The table below lists the elastic constant C44, elastic constant C11 and volume per atom of 11 crystals with the rock-salt structure. I calculated all values with PET-OMAD-S in UPET 0.3.1.

| crystal | C44 (GPa) | C11 (GPa) | volume per atom (Å³) |
|---|---|---|---|
| HfB | 76 | 412.6 | 13.771 |
| HfAs | 25 | 319.5 | 19.228 |
| AlAs | 15 | 186.9 | 18.009 |
| SiSn | 13 | 170.5 | 21.655 |
| SnTe | 9 | 123.8 | 30.967 |
| SnPb | 5 | 109.1 | 30.234 |
| MgTe | 27 | 104.2 | 25.719 |
| SrTe | 14 | 80.7 | 36.056 |
| LiCl | 25 | 62.2 | 16.233 |
| RbF | 11 | 58.9 | 22.096 |
| RbCl | 5 | 37.9 | 35.014 |

On the whole, volume per atom falls as elastic constant C44 rises in this table, though not in every case. Compare MgTe with AlAs: with elastic constant C44 values of 27 GPa and 15 GPa, the elastic constant C44 of MgTe is higher. Its volume per atom, however, is larger, at 25.719 Å³ against 18.009 Å³. The 3 crystals that contain tellurium have a mean volume per atom of 30.914 Å³. For the others the mean is 22.030 Å³.